Films with (0001) faces: calculated work function, density of states near the Fermi level and surface energy

I ran PBEsol calculations in Quantum ESPRESSO for 12 films with (0001) faces, and the table gives the work function, density of states near the Fermi level and surface energy that came out of them.

```json
[
  {"crystal": "Mg(0001)", "crystal structure": "hcp", "film": "20.6 Å", "work function (eV)": 3.727, "DOS within 0.2 eV of the Fermi level (states/eV per atom)": 0.43, "surface energy (J/m²)": 0.6},
  {"crystal": "NaBi3(0001)", "crystal structure": "P6_3/mmc", "film": "5.6 Å", "work function (eV)": 3.636, "DOS within 0.2 eV of the Fermi level (states/eV per atom)": 0.63, "surface energy (J/m²)": 0.3},
  {"crystal": "Pd(0001)", "crystal structure": "hcp", "film": "4.6 Å", "work function (eV)": 5.355, "DOS within 0.2 eV of the Fermi level (states/eV per atom)": 2.24, "surface energy (J/m²)": 1.6},
  {"crystal": "V3S4(0001)", "crystal structure": "P6_3/m", "film": "8.0 Å", "work function (eV)": 4.708, "DOS within 0.2 eV of the Fermi level (states/eV per atom)": 0.88, "surface energy (J/m²)": 1.1},
  {"crystal": "Ti3In(0001)", "crystal structure": "P6_3/mmc", "film": "9.5 Å", "work function (eV)": 4.326, "DOS within 0.2 eV of the Fermi level (states/eV per atom)": 1.68, "surface energy (J/m²)": 1.9},
  {"crystal": "Ru(0001)", "crystal structure": "hcp", "film": "10.6 Å", "work function (eV)": 5.078, "DOS within 0.2 eV of the Fermi level (states/eV per atom)": 1.14, "surface energy (J/m²)": 3.1},
  {"crystal": "Ta2Co9W(0001)", "crystal structure": "R-3m", "film": "12.3 Å", "work function (eV)": 5.049, "DOS within 0.2 eV of the Fermi level (states/eV per atom)": 1.31, "surface energy (J/m²)": 3.2},
  {"crystal": "BaPb3(0001)", "crystal structure": "R-3m", "film": "22.9 Å", "work function (eV)": 3.179, "DOS within 0.2 eV of the Fermi level (states/eV per atom)": 0.51, "surface energy (J/m²)": 0.5},
  {"crystal": "TaNb2Ru9(0001)", "crystal structure": "P-3m1", "film": "6.7 Å", "work function (eV)": 4.816, "DOS within 0.2 eV of the Fermi level (states/eV per atom)": 1.28, "surface energy (J/m²)": 2.7},
  {"crystal": "TaSi2(0001)", "crystal structure": "P6_422", "film": "6.6 Å", "work function (eV)": 4.264, "DOS within 0.2 eV of the Fermi level (states/eV per atom)": 0.82, "surface energy (J/m²)": 2.6},
  {"crystal": "PtIr3(0001)", "crystal structure": "P6_3/mmc", "film": "4.5 Å", "work function (eV)": 5.562, "DOS within 0.2 eV of the Fermi level (states/eV per atom)": 1.32, "surface energy (J/m²)": 2.2},
  {"crystal": "Mg3Au(0001)", "crystal structure": "P6_3/mmc", "film": "8.5 Å", "work function (eV)": 3.326, "DOS within 0.2 eV of the Fermi level (states/eV per atom)": 0.35, "surface energy (J/m²)": 0.9}
]
```

The surface energy ranges from 0.3 J/m² for NaBi3(0001) to 3.2 J/m² for Ta2Co9W(0001). Crystals with a higher surface energy mostly have a larger work function as well. Compare Ta2Co9W(0001) with PtIr3(0001). Although Ta2Co9W(0001) has the higher surface energy, 3.2 J/m² against 2.2 J/m², its work function of 5.049 eV is smaller than that of PtIr3(0001), 5.562 eV. The 3 crystals that contain tantalum have a mean surface energy of 2.8 J/m², the others one of 1.4 J/m².